The density and formation energy given here for 11 crystals of space group I4/mcm are calculated values (rev-vdW-DF2, CP2K 2026.2). Mean atomic masses were computed from the formula of each crystal and are not results of the calculations.

| crystal | density (g/cm³) | mean atomic mass (u) | formation energy (eV/atom) |
|---|---|---|---|
| WBi2 | 13.3 | 200.6 | 0.76 |
| WSb2 | 10.8 | 142.5 | 0.48 |
| WAs2 | 10.8 | 111.2 | 0.19 |
| TlSe | 8.0 | 141.7 | -0.27 |
| TlS | 7.4 | 118.2 | -0.34 |
| TaV4Si3 | 7.1 | 58.6 | -0.44 |
| HfV4Si3 | 6.9 | 58.3 | -0.40 |
| AlTlSe2 | 6.1 | 97.3 | -0.79 |
| NbV4Si3 | 5.8 | 47.6 | -0.46 |
| InSe | 5.7 | 96.9 | -0.46 |
| TiV4Si3 | 5.2 | 42.0 | -0.52 |

WBi2 has the highest density of all entries, 13.3 g/cm³, while TiV4Si3 has the lowest density, 5.2 g/cm³. With some exceptions, the crystals with a higher density are also those with a higher formation energy. Although the density of AlTlSe2 (6.1 g/cm³) is higher than that of InSe (5.7 g/cm³), the formation energy of AlTlSe2 (-0.79 eV/atom) is lower than that of InSe (-0.46 eV/atom).